Computed gap between filled and empty levels and defect formation energy of point defects in crystals that contain cadmium

The table below holds calculated values of gap between filled and empty levels and defect formation energy for 15 point defects in crystals that contain cadmium. All of them come from PBEsol runs in Quantum ESPRESSO 7.5.

| crystal | crystal structure | defect | gap between filled and empty levels (eV) | defect formation energy (eV) |
|---|---|---|---|---|
| CdSn3Pb2Te6 | P4/mmm | Cd-on-Te antisite (next to 1 Cd, 1 Pb and 4 Sn), cell of 24 atoms | 0.00 | 1.3 |
| HgCdTe2 | R3m | Hg vacancy (site 1 of 2), cell of 31 atoms | 0.00 | 1.5 |
| ZnCd2Te3 | I-4m2 | Te-on-Zn antisite, cell of 30 atoms | 0.83 | 2.1 |
| MgCdTe2 | R3m | Cd-on-Te antisite (next to 3 Cd and 1 Mg), −2% biaxial strain in the (0001) plane, cell of 28 atoms | 0.22 | 3.2 |
| MgZn2CdO4 | Pm | Li interstitial, cell of 33 atoms | 0.00 | -0.5 |
| Cd2TeSe | P3m1 | Se-on-Te antisite, cell of 36 atoms | 0.15 | -0.4 |
| AlInCdO4 | Imma | Al interstitial, cell of 29 atoms | 0.00 | 0.9 |
| In2CdO4 | spinel | In vacancy, cell of 27 atoms | 0.00 | 8.9 |
| Zn3CdO4 | P3m1 | Cd-on-Zn antisite (site 2 of 3), cell of 32 atoms | 0.05 | 1.1 |
| CaCd2Sb2 | P-3m1 | Cd vacancy, cell of 29 atoms | 0.00 | 1.1 |
| Mg5CdO6 | C2/m | O vacancy (next to 2 Cd and 4 Mg), cell of 23 atoms | 2.05 | 4.5 |
| Zn3CdSeS3 | P3m1 | Se-on-S antisite (next to 3 Cd and 1 Zn), +3% biaxial strain in the (0001) plane, cell of 32 atoms | 1.22 | 0.3 |
| Zn5Cd5Te8S2 | Cm | Cd vacancy (site 4 of 5), cell of 39 atoms | 0.00 | 2.0 |
| Be4CdSe2S3 | R3m | O interstitial, cell of 31 atoms | 1.44 | -0.9 |
| Ga2CdSe4 | I-4 | Ga vacancy (site 1 of 2), cell of 34 atoms | 0.24 | 3.3 |

Sorting by the gap between filled and empty levels leaves the defect formation energy without any clear pattern. The In vacancy in In2CdO4 has the highest defect formation energy in the table, 8.9 eV, and the O interstitial in Be4CdSe2S3 the lowest, -0.9 eV. The defect energies are for neutral defects, with atoms exchanged with the pure elements.